For 10 crystals that contain nitrogen, band gaps were computed using HSE06 in VASP, and the results are collected below. Relaxation of the structures was done separately, with r2SCAN+rVV10, before the runs listed here. The mean atomic mass is not a calculated result. It follows directly from the formula.

```
crystal	mean atomic mass (u)	band gap (eV)
Ga2PN (Amm2)	46.11	0.8
CuAgGe4N6 (Amm2)	45.50	0.0
Al2B2SbN3 (P-6m2)	29.92	0.0
CuAgC4N6 (Amm2)	25.29	3.5
Al2PN (Amm2)	24.74	1.0
GaB2N3 (Cmcm)	22.23	3.8
B2PN (Amm2)	16.65	1.0
AlB2N3 (P-6m2)	15.10	1.0
AlB2N3 (C2/m)	15.10	4.4
BN (Fmm2)	12.41	4.7
```

Sorting by mean atomic mass puts the crystals roughly, but not strictly, in order of falling band gap. GaB2N3 and AlB2N3 (P-6m2) go against this: GaB2N3 has the higher mean atomic mass (22.23 u against 15.10 u), yet its band gap is larger, 3.8 eV against 1.0 eV.